## Calculated Debye temperature, mean nearest-neighbour distance and band gap for crystals of space group P3m1

For 8 crystals of space group P3m1, the Debye temperature, mean nearest-neighbour distance and band gap were calculated with PBE in VASP 6.6.1. The results are given below.

| crystal | elastic Debye temperature (K) | mean nearest-neighbour distance (Å) | band gap (eV) |
|---|---|---|---|
| Ga2CO | 464 | 1.9908 | 0.000 |
| Hg3TeSeS | 141 | 2.6833 | 0.000 |
| ZnHgSe2 | 184 | 2.5668 | 0.000 |
| Al2InSb3 | 245 | 2.7210 | 0.438 |
| ZnCd2Se3 | 200 | 2.5823 | 0.538 |
| Al2InAs3 | 318 | 2.5066 | 0.641 |
| Ga2InP3 | 368 | 2.4098 | 0.780 |
| Al2InP3 | 417 | 2.4068 | 1.347 |

In general, a larger mean nearest-neighbour distance goes with a lower Debye temperature in this table. Al2InSb3 is an exception to this: its mean nearest-neighbour distance is larger than that of ZnHgSe2 (2.7210 Å against 2.5668 Å), yet its Debye temperature is higher (245 K against 184 K). The Debye temperature decreases monotonically along the group series Al2InP3 417 K, Al2InAs3 318 K, Al2InSb3 245 K.